## Point defects in crystals that contain gallium: calculated distance to the site's neighbours and change in volume per atom

Listed below are 15 point defects in crystals that contain gallium together with their distance to the site's neighbours and change in volume per atom. These values were obtained from calculations with PBEsol+D3(BJ) performed in GPAW.

\begin{tabular}{lrrrr}
\hline
crystal & crystal structure & defect & mean distance to neighbours (Å) & change in volume (\%) \\
\hline
Al2Ga4As3P3 & P3m1 & Ge-doped, cell of 36 atoms & 2.4196 & 0.63 \\
Al5GaAs3P3 & P3m1 & S-doped, cell of 36 atoms & 2.4193 & -0.29 \\
Al2Ga3InP6 & Pmm2 & 16.7\% S & 2.3641 & -0.01 \\
GaAlP2 & P3m1 & Si-doped, cell of 36 atoms & 2.3876 & 0.55 \\
Ga2In2SbP3 & Amm2 & 16.7\% Si & 2.4821 & 0.32 \\
GaS & P6\_3/mmc & 6.25\% Hg & 2.5093 & 0.46 \\
GaP & I-4m2 & 25\% Sn, +2.4\% biaxial strain in the (001) plane & 2.5561 & 4.36 \\
Ga2TeSe & R3m & 14.3\% Bi, −1.2\% biaxial strain in the (0001) plane & 2.6662 & -0.16 \\
NaGaH4 & Cmcm & Li-doped, cell of 36 atoms & 2.2294 & -3.35 \\
AlGa2AsP2 & P3m1 & Ge-doped, cell of 24 atoms & 2.4190 & 0.13 \\
AlGaIn2P4 & Pm & 25\% Si & 2.4954 & 2.28 \\
GaInP2 & P3m1 & 25\% Cd & 2.4747 & -0.75 \\
AlGa3Sb4 & P3m1 & 25\% Sn & 2.6285 & 0.00 \\
Al5GaN6 & R3 & 16.7\% C & 1.9686 & 2.83 \\
Ga2AsP & R3m & 12.5\% Si & 2.3361 & -0.88 \\
\hline
\end{tabular}

Of the crystals in the table, GaP with 25% Sn had the largest change in volume per atom, at 4.36 %, and Li-doped NaGaH4 the smallest, at −3.35 %. For these crystals, the distance to the site's neighbours was not a useful guide to the change in volume per atom, as the two showed no clear relation.